Volume per atom, effective electron mass and minimum direct gap in crystals that contain phosphorus, calculated values

The volume per atom, effective electron mass and minimum direct gap of 6 crystals that contain phosphorus are given below. Each value is a calculated result. The calculations used GFN1-xTB in tblite.

| crystal | structure | volume per atom (Å³) | electron mass (mₑ) | minimum direct gap (eV) |
|---|---|---|---|---|
| GaB3PN3 | Pmm2 | 12.004 | 0.728 | 1.18 |
| B4SbP3 | P-43m | 13.063 | 0.539 | 1.57 |
| B8SbAsP6 | Amm2 | 12.614 | 0.482 | 1.66 |
| B7P2N5 | I-4m2 | 7.501 | 1.697 | 3.66 |
| BP | wurtzite | 11.982 | 0.544 | 2.62 |
| B5P3N2 | Imm2 | 9.325 | 0.720 | 2.26 |

Crystals with a larger volume per atom mostly have a smaller effective electron mass. This is a tendency, not a strict rule. An exception: GaB3PN3 has a volume per atom of 12.004 Å³, above the 11.982 Å³ of BP. Its effective electron mass, 0.728 mₑ, is larger than the 0.544 mₑ of BP. The effective electron mass ranges from 0.482 mₑ to 1.697 mₑ. The low end is B8SbAsP6. The high end is B7P2N5.